## Computed outward shift of the neighbours and maximum gap near the Fermi level of point defects in crystals that contain germanium

We calculated the outward shift of the neighbours and maximum gap near the Fermi level of 7 point defects in crystals that contain germanium with LDA, using the unnamed plane-wave code, and the results are collected in the table.

| crystal | crystal structure | defect | mean outward shift of neighbours (Å) | max. gap near the Fermi level (eV) |
|---|---|---|---|---|
| SiGe2SnO8 | C2/m | Sn-on-Ge antisite, cell of 36 atoms | 0.115 | 2.34 |
| GeSnSeS3 | C2/m | S vacancy (next to 2 Ge and 1 Sn), cell of 23 atoms | 0.097 | 0.28 |
| Si5GeN8 | I-4 | Ge-on-Si antisite (site 2 of 2), cell of 28 atoms | 0.086 | 3.66 |
| Si7Ge8Sn | F-43m | Ge-on-Si antisite (site 1 of 2), cell of 32 atoms | 0.037 | 0.27 |
| Si2Ge | Cm | Ge-on-Si antisite (site 2 of 8), cell of 24 atoms | 0.028 | 0.36 |
| Si3Ge3N8 | Imm2 | N vacancy (site 2 of 4), cell of 27 atoms | 0.005 | 1.40 |
| Tl4GeSnF12 | P-3m1 | F vacancy (next to 1 Sn), cell of 35 atoms | -0.101 | 1.64 |

In this set, the maximum gap near the Fermi level does not follow the outward shift of the neighbours in any recognisable way. The maximum gap near the Fermi level spans from 0.27 eV for the Ge-on-Si antisite in Si7Ge8Sn up to 3.66 eV for the Ge-on-Si antisite in Si5GeN8.